# Overview of mean nearest-neighbour distance and band gap in crystals that contain sulfur

The table below lists the mean nearest-neighbour distance and band gap of 13 crystals that contain sulfur, all calculated with vdW-DF in SIESTA 5.4.2.

```
crystal    structure  mean nearest-neighbour distance (Å)  band gap (eV)
HfS2          Pca2_1                               2.5543            1.3
Li4GeS2O2       Cmcm                               2.0690            1.6
ZrSiS         P4/nmm                               2.6582            0.0
HgS           P3_221                               2.5021            0.7
MgCdS2          P3m1                               2.5194            2.0
OsS2            Pa-3                               2.3727            0.0
Ta2S5           Cmmm                               2.4104            0.0
Li4GeS4         Cmcm                               2.3637            1.8
Li4GeS3O      Cmc2_1                               2.1127            1.6
NbWS4          P-6m2                               2.4841            0.0
FeS        rock salt                               2.4990            0.0
Nb3S4         P6_3/m                               2.5141            0.0
Ba3WS6         Fm-3m                               2.7361            0.2
```

In this table, band gap and mean nearest-neighbour distance do not appear to be related in any clear way.